Here we have calculated the density, volume per atom and density of states near the Fermi level for 16 crystals of space group P2/m, using PBEsol as the method and GPAW as the program, and collected the results in a table.

| crystal | density (g/cm³) | volume per atom (Å³) | DOS within 0.2 eV of the Fermi level (states/eV per atom) |
|---|---|---|---|
| MnCrB8 | 4.5 | 7.185 | 0.23 |
| NbMo3N4 | 9.1 | 9.947 | 0.48 |
| ZrTa2NbN4 | 11.6 | 10.758 | 0.39 |
| NiCu | 9.3 | 10.861 | 0.96 |
| ZrHf2TiN4 | 10.4 | 11.062 | 0.36 |
| FeCoNiPt | 12.7 | 12.057 | 0.88 |
| Al2Cu | 4.6 | 14.269 | 0.29 |
| CaAl2C2 | 2.7 | 14.495 | 0.26 |
| CrReS4 | 7.0 | 14.570 | 0.37 |
| HfCrMo2 | 11.3 | 15.470 | 0.85 |
| ZrTiSi2 | 5.1 | 15.829 | 0.49 |
| ZrNb7 | 8.6 | 17.922 | 1.56 |
| CuAu3Sn4 | 10.9 | 21.544 | 0.33 |
| Ag3PtSn4 | 9.5 | 21.729 | 0.36 |
| PdPtTe2Se2 | 9.1 | 21.851 | 0.41 |
| MnGaSe2Br | 5.1 | 23.540 | 0.23 |

Reading down the column, we find that the volume per atom is largest for MnGaSe2Br, at 23.540 Å³, and smallest for MnCrB8, at 7.185 Å³. For these crystals, the volume per atom varies without any clear link to the density of states near the Fermi level.